## Substitution energy and density of states near the Fermi level for a set of aluminium-doped crystals that contain tin

The following table presents calculated values of the substitution energy and density of states near the Fermi level for 10 aluminium-doped crystals that contain tin. The calculations were performed in VASP with r2SCAN.

```
crystal    crystal structure                      defect  substitution energy (eV)  DOS within 0.4 eV of the Fermi level (states/eV per atom)
Si3Sn                   R-3m  Al-doped, cell of 32 atoms                     -0.14                                                       0.08
Si5Ge2Sn                P3m1  Al-doped, cell of 32 atoms                      0.13                                                       0.08
SiSn                      Cm  Al-doped, cell of 32 atoms                     -0.11                                                       0.11
Si3Ge4Sn                  Cm  Al-doped, cell of 32 atoms                      0.19                                                       0.10
PtSn2               fluorite  Al-doped, cell of 24 atoms                     -0.76                                                       0.31
Ge7Sn                   Amm2  Al-doped, cell of 32 atoms                     -0.07                                                       0.11
Th2Sn3Bi3               R-3m  Al-doped, cell of 32 atoms                      0.34                                                       0.55
MgCu4Sn                F-43m  Al-doped, cell of 24 atoms                      0.63                                                       0.16
SnP                rock salt  Al-doped, cell of 32 atoms                     -0.52                                                       0.30
TaSn2                 I4/mcm  Al-doped, cell of 24 atoms                      0.05                                                       0.46
```

The substitution energy does not appear to follow the density of states near the Fermi level in any consistent way across this set of crystals. The 4 crystals that contain silicon have a mean density of states near the Fermi level of 0.09 states/eV per atom, against 0.32 states/eV per atom for the remaining crystals. Energies are reported for neutral defects, the atoms being exchanged with the pure elements.